# Calculated effective hole mass, band gap and effective electron mass for crystals that contain chlorine

This table contains calculated values of the effective hole mass, band gap and effective electron mass for 10 crystals that contain chlorine. The calculations were made with PBE in SIESTA 5.4.2. All structures had been relaxed with PBEsol before the values were calculated. Values of the mean atomic mass derive from the formula rather than from the calculations.

<table>
<tr><th>crystal</th><th>structure</th><th>hole mass (mₑ)</th><th>mean atomic mass (u)</th><th>band gap (eV)</th><th>electron mass (mₑ)</th></tr>
<tr><td>Na3Li3I2Cl4</td><td>P2/m</td><td>0.6</td><td>40.45</td><td>3.1</td><td>0.4</td></tr>
<tr><td>CsRbPb2IBr2Cl3</td><td>Pmm2</td><td>0.2</td><td>102.58</td><td>1.6</td><td>0.2</td></tr>
<tr><td>BaZrCl2O2</td><td>P4mm</td><td>1.5</td><td>55.24</td><td>1.8</td><td>0.7</td></tr>
<tr><td>Cs2Pb2IBr2Cl3</td><td>Pmm2</td><td>0.2</td><td>107.33</td><td>1.6</td><td>0.3</td></tr>
<tr><td>Rb2Pb2IBr2Cl3</td><td>Pmm2</td><td>0.2</td><td>97.84</td><td>1.7</td><td>0.2</td></tr>
<tr><td>Sc2CuAgCl8</td><td>P-4</td><td>5.5</td><td>45.41</td><td>2.3</td><td>1.2</td></tr>
<tr><td>LiAgBrCl</td><td>P3m1</td><td>1.3</td><td>57.54</td><td>2.4</td><td>0.3</td></tr>
<tr><td>BaHfCl2O2</td><td>P4mm</td><td>1.5</td><td>69.79</td><td>2.0</td><td>0.8</td></tr>
<tr><td>Ag5I2Cl3</td><td>Immm</td><td>0.8</td><td>89.95</td><td>1.0</td><td>0.2</td></tr>
<tr><td>K5Br2Cl3</td><td>Immm</td><td>1.9</td><td>46.16</td><td>4.9</td><td>0.4</td></tr>
</table>

- Where the effective hole mass is larger, the effective electron mass is usually larger too.
- This does not hold for Ag5I2Cl3 and Cs2Pb2IBr2Cl3. The effective hole mass of Ag5I2Cl3 is larger, 0.8 mₑ against 0.2 mₑ, while its effective electron mass is smaller, 0.2 mₑ against 0.3 mₑ.
- For the 5 crystals that contain iodine, the effective electron mass averages 0.3 mₑ. The remaining crystals average 0.7 mₑ.